For 10 crystals of space group Pmm2 that contain copper, I computed the lattice parameter c, formation energy, density of states near the Fermi level and volume per atom with CP2K at the LDA level, and the results are collected in the following table.

| crystal | c (Å) | formation energy (eV/atom) | DOS within 0.2 eV of the Fermi level (states/eV per atom) | volume per atom (Å³) |
|---|---|---|---|---|
| Ni3Cu3Si2 | 4.29 | -0.2710 | 0.482 | 10.6 |
| Al2Ni3Cu3 | 4.33 | -0.3533 | 0.469 | 11.0 |
| In2Ni3Cu3 | 4.60 | -0.0671 | 0.499 | 12.7 |
| Ni3Cu3Sn2 | 4.56 | -0.0441 | 0.504 | 12.7 |
| Ni3Cu3Sb2 | 4.64 | 0.0004 | 0.523 | 12.9 |
| NiCu5Sn2 | 4.74 | 0.0116 | 0.333 | 13.2 |
| NiCu2Ag3Sn2 | 4.95 | 0.0699 | 0.333 | 15.5 |
| Cu3Ag3Sn2 | 4.92 | 0.0696 | 0.260 | 15.8 |
| In2CuAg | 5.56 | 0.0964 | 0.286 | 18.3 |
| MgCuPI | 6.31 | -0.3160 | 0.517 | 24.8 |

Crystals with a larger volume per atom mostly have a larger lattice parameter c as well. Cu3Ag3Sn2 does not fit this tendency: its volume per atom is larger than that of NiCu2Ag3Sn2 (15.8 Å³ against 15.5 Å³), yet its lattice parameter c is smaller (4.92 Å against 4.95 Å). The lattice parameter c ranges from 4.29 Å for Ni3Cu3Si2 to 6.31 Å for MgCuPI.